For 8 crystals of three elements, we calculated elastic constant C13, lattice thermal conductivity at 300 K and Poisson's ratio with PBEsol as implemented in VASP 6.6.1, and the results are collected below.

| crystal | C13 (GPa) | lattice thermal conductivity at 300 K (W/(m K)) | Poisson's ratio |
|---|---|---|---|
| AlPSe4 (I-4) | 20.9 | 2.0 | 0.2337 |
| NaYSe2 (R-3m) | 22.9 | 4.0 | 0.2359 |
| Al2GaSb3 (P3m1) | 28.1 | 31.8 | 0.2658 |
| Ga2HgS4 (I-4) | 34.2 | 3.1 | 0.2655 |
| Cd3Te2Se (I-4m2) | 39.5 | 4.3 | 0.3567 |
| BaSb2O6 (P-31m) | 50.9 | 7.5 | 0.3064 |
| AlGa2N3 (P-3m1) | 81.7 | 11.7 | 0.2170 |
| AlGa2N3 (I-4m2) | 151.1 | 113.2 | 0.2603 |

Of all entries, AlGa2N3 (I-4m2) has the highest elastic constant C13, at 151.1 GPa, and AlPSe4 the lowest, at 20.9 GPa. If you compare crystals two at a time, the one with the higher lattice thermal conductivity at 300 K mostly also has the higher elastic constant C13. The tendency does not hold for Al2GaSb3 compared with Cd3Te2Se. Although the lattice thermal conductivity at 300 K of Al2GaSb3 is higher, at 31.8 W/(m K) against 4.3 W/(m K), its elastic constant C13 of 28.1 GPa is lower than the 39.5 GPa of Cd3Te2Se. Among the crystals that contain selenium, 3 in number, the mean elastic constant C13 is 27.8 GPa. For the other crystals it is 69.2 GPa.